# Band gaps of crystals that contain magnesium

For 10 crystals that contain magnesium, the table gives the band gaps that r2SCAN calculations in VASP 6.6.1 yield. A relaxation with PBEsol precedes these calculations and supplies the structures. The mean atomic mass in the table follows from the formula rather than from the calculations.

```
crystal                    band gap (eV)  mean atomic mass (u)
MgSiO3 (R-3)                        6.95                 20.08
LiMgF3 (cubic perovskite)           6.84                 17.65
BaLi2MgP2O8 (P-3)                   6.78                 26.10
MgCN2 (R-3m)                        4.19                 16.08
Mg3ZnO4 (P4/mmm)                    3.33                 25.29
MgScGe2 (Amm2)                      0.00                 53.63
MgSc (R-3m)                         0.00                 34.63
MgTiPd2 (P4/mmm)                    0.00                 71.25
CaMg9Co2 (P6/mmm)                   0.00                 31.39
MgAgHgSn (F-43m)                    0.00                112.87
```

When we move to crystals whose band gap is larger, the mean atomic mass mostly becomes lower. Compare MgSiO3 with MgCN2: the band gap is 6.95 eV for MgSiO3 and 4.19 eV for MgCN2, while the mean atomic mass is 20.08 u and 16.08 u. So the crystal with the larger band gap here has the higher mean atomic mass. The mean band gap is 5.69 eV among the 3 crystals that contain oxygen, compared with 1.58 eV among the others.